# Calculated band gap, formation energy and density of crystals of space group R-3m that contain sulfur

Listed below are the band gap, formation energy and density of 8 crystals of space group R-3m that contain sulfur. All values were obtained from rev-vdW-DF2 calculations in VASP.

```
crystal,band gap (eV),formation energy (eV/atom),density (g/cm³)
Pb4As2Te2S5,0.194,-0.429,6.8
ZnGa2S4,0.902,-0.760,3.9
TaS2,0.000,-1.177,6.9
Pb4Bi2Te2S5,0.356,-0.534,7.5
Ga2GeS4,0.000,-0.561,4.2
Pb4Sb2Te2S5,0.209,-0.493,6.8
GeSb2Te2S2,0.000,-0.085,5.8
Sc2GeS,0.000,-1.462,4.2
```

In the series Pb4As2Te2S5 0.194 eV, Pb4Sb2Te2S5 0.209 eV, Pb4Bi2Te2S5 0.356 eV, one element is replaced by the next member down its group, and the band gap increases at each step. No clear relation between the formation energy and the band gap is apparent in this table. The mean band gap is 0.000 eV over the 3 entries that contain germanium and 0.332 eV over all other entries.